Comparing crystals of space group R3m that contain phosphorus by density of states near the Fermi level and mean nearest-neighbour distance

None of the numbers below were measured. The density of states near the Fermi level and mean nearest-neighbour distance of these 15 crystals of space group R3m that contain phosphorus were calculated with PBE in VASP.

| crystal | DOS within 0.2 eV of the Fermi level (states/eV per atom) | mean nearest-neighbour distance (Å) |
|---|---|---|
| B5PN4 | 0.072 | 1.5950 |
| InB4PN4 | 0.123 | 1.6742 |
| Ga5AsP2N2 | 0.064 | 2.1517 |
| VWPC | 0.526 | 2.1925 |
| Ni3Sn2PCl | 0.491 | 2.3352 |
| In3BAs2P2 | 0.038 | 2.3845 |
| TaNb3P3C | 0.546 | 2.4162 |
| Mn2PBr | 0.731 | 2.4322 |
| In4As2PN | 0.101 | 2.4669 |
| Hg2PF | 0.219 | 2.5017 |
| Ga3Sb2As4P | 0.237 | 2.5268 |
| Ga3InSb2P2 | 0.043 | 2.5383 |
| Hg2PBr | 0.122 | 2.6034 |
| In2BiP | 0.185 | 2.6831 |
| GePbBiP | 0.389 | 2.7260 |

Knowing the mean nearest-neighbour distance of a crystal here tells you little about its density of states near the Fermi level. A similar mean nearest-neighbour distance does not guarantee a similar density of states near the Fermi level. In3BAs2P2 and TaNb3P3C are close in mean nearest-neighbour distance (2.3845 Å and 2.4162 Å) yet differ clearly in density of states near the Fermi level (0.038 states/eV per atom and 0.546 states/eV per atom).